**Films that contain silicon: surface energy, minimum direct gap and electron affinity**

The following table gives calculated values of surface energy, minimum direct gap and electron affinity for 9 films that contain silicon. All calculations used r2SCAN and were run in VASP.

```
crystal         crystal structure    film  surface energy (J/m²)  minimum direct gap (eV)  electron affinity (eV)
SiGeO4(001)                    C2  19.0 Å                    1.4                      3.7                   4.756
BeSiAs2(110)                I-42d  15.1 Å                    1.0                      1.3                   4.764
Si3As3N(0001)              P6_3/m   7.7 Å                    0.5                      0.9                   4.195
CdSiBi2(110)                I-42d   9.2 Å                    0.4                      0.4                   4.212
CdAg2SiS4(100)              I-42m  11.0 Å                    0.7                      1.6                   4.920
SiO2(110)                  rutile   5.9 Å                    1.1                      5.0                   3.495
Rb2SiI5Br(100)               I4mm  11.8 Å                    0.1                      0.7                   5.155
HfSiO4(010)                  Cmmm   6.6 Å                    1.2                      2.7                   4.911
HfSiC2(11-20)                P3m1   8.4 Å                    1.5                      1.6                   2.423
```

The minimum direct gap ranges from 0.4 eV for CdSiBi2(110) to 5.0 eV for SiO2(110). The minimum direct gap and the surface energy tend to rise together: where the minimum direct gap is larger, the surface energy is usually higher too.

The trend does not hold for every pair. SiO2(110) has the larger minimum direct gap (5.0 eV against 1.6 eV), yet its surface energy is lower than that of HfSiC2(11-20) (1.1 J/m² against 1.5 J/m²). Averaged over the 3 crystals that contain oxygen, the minimum direct gap is 3.8 eV, compared with 1.1 eV for the remaining crystals.